## Computed maximum gap near the Fermi level, distance to the site's neighbours, change in volume per atom and substitution energy for a set of titanium-doped crystals

The following table holds results for 14 titanium-doped crystals, namely their maximum gap near the Fermi level, distance to the site's neighbours, change in volume per atom and substitution energy. These were computed with PBEsol in the unnamed code.

| crystal | crystal structure | defect | max. gap near the Fermi level (eV) | mean distance to neighbours (Å) | change in volume (%) | substitution energy (eV) |
|---|---|---|---|---|---|---|
| SrMoO4 | I4_1/a | Ti-doped, cell of 24 atoms | 3.289 | 1.824 | -0.1 | 2.458 |
| YCuO2 | R-3m | Ti-doped, cell of 28 atoms | 2.142 | 2.069 | -3.7 | 2.394 |
| Ba4Ta2O9 | P6_3/m | Ti-doped, cell of 30 atoms | 3.987 | 1.836 | -1.0 | 2.242 |
| MgSe | zinc blende | Ti-doped, cell of 54 atoms | 2.457 | 2.548 | 0.1 | 1.893 |
| Ta2O5 | Cmmm | Ti-doped, +0.8% biaxial strain in the (001) plane, cell of 42 atoms | 2.150 | 2.002 | -0.2 | 1.843 |
| LaYNb2O8 | C2 | Ti-doped, cell of 24 atoms | 3.461 | 1.862 | -0.7 | 1.722 |
| Na3VO4 | I-42m | Ti-doped, cell of 32 atoms | 3.792 | 1.814 | 1.3 | 1.639 |
| Hf3N4 | I-43d | Ti-doped, cell of 28 atoms | 0.806 | 2.263 | -1.2 | 0.906 |
| BiVO4 | I4_1/amd | Ti-doped, cell of 36 atoms | 2.209 | 1.813 | -0.5 | 0.748 |
| YSc4InN6 | Cm | Ti-doped, cell of 24 atoms | 0.489 | 2.178 | -1.6 | 0.665 |
| KInTe2 | I4/mcm | Ti-doped, cell of 32 atoms | 0.912 | 2.679 | -0.4 | -0.020 |
| AlGaO3 | Cm | Ti-doped, cell of 30 atoms | 3.354 | 1.895 | 0.6 | -1.176 |
| Cu2ZnSnS4 | I-42m | Ti-doped, cell of 40 atoms | 0.378 | 2.298 | -1.2 | -2.224 |
| ScInN2 | R-3m | Ti-doped, +1.6% biaxial strain in the (0001) plane, cell of 28 atoms | 1.296 | 2.203 | -0.9 | -2.845 |

At 3.987 eV, the maximum gap near the Fermi level of Ti-doped Ba4Ta2O9 is the largest in this set, while Ti-doped Cu2ZnSnS4 has the smallest maximum gap near the Fermi level, 0.378 eV. The maximum gap near the Fermi level mostly runs against the distance to the site's neighbours, so that a larger distance to the site's neighbours tends to come with a smaller maximum gap near the Fermi level. Ti-doped YSc4InN6 and Ti-doped MgSe are one counterexample. The distance to the site's neighbours of Ti-doped MgSe (2.548 Å) is larger than that of Ti-doped YSc4InN6 (2.178 Å), but the maximum gap near the Fermi level of Ti-doped MgSe (2.457 eV) is larger than that of Ti-doped YSc4InN6 (0.489 eV). The crystals Ti-doped Na3VO4 and Ti-doped BiVO4 have nearly the same distance to the site's neighbours, 1.814 Å and 1.813 Å, but clearly different values of the maximum gap near the Fermi level, 3.792 eV and 2.209 eV. Among the crystals, 8 contain oxygen. Their mean maximum gap near the Fermi level is 3.048 eV, compared with 1.056 eV for the remaining ones.

The defect energies are given for neutral defects, with atoms exchanged with the pure elements.